Calculated lattice parameter c and volume per atom of crystals of space group I-42m that contain arsenic

Each of the 6 crystals of space group I-42m that contain arsenic in the table was calculated with PBEsol using ABINIT 10.8.3, and the columns give their lattice parameter c and volume per atom.

<table>
<tr><th>crystal</th><th>c (Å)</th><th>volume per atom (Å³)</th></tr>
<tr><td>In4SbAs3</td><td>12.38</td><td>29.7</td></tr>
<tr><td>Al4SbAs3</td><td>11.58</td><td>24.3</td></tr>
<tr><td>Ga4SbAs3</td><td>11.54</td><td>24.1</td></tr>
<tr><td>Ga4SbAs2P</td><td>11.39</td><td>23.3</td></tr>
<tr><td>Cu2AgAsSe4</td><td>10.85</td><td>22.3</td></tr>
<tr><td>Ga4AsPN2</td><td>10.01</td><td>15.9</td></tr>
</table>

The lattice parameter c ranges from 10.01 Å for Ga4AsPN2 to 12.38 Å for In4SbAs3. The lattice parameter c and the volume per atom put the crystals in precisely the same sequence.

Calculations of this kind cannot tell us whether all of these crystals can actually be made, and some of them exist only on paper.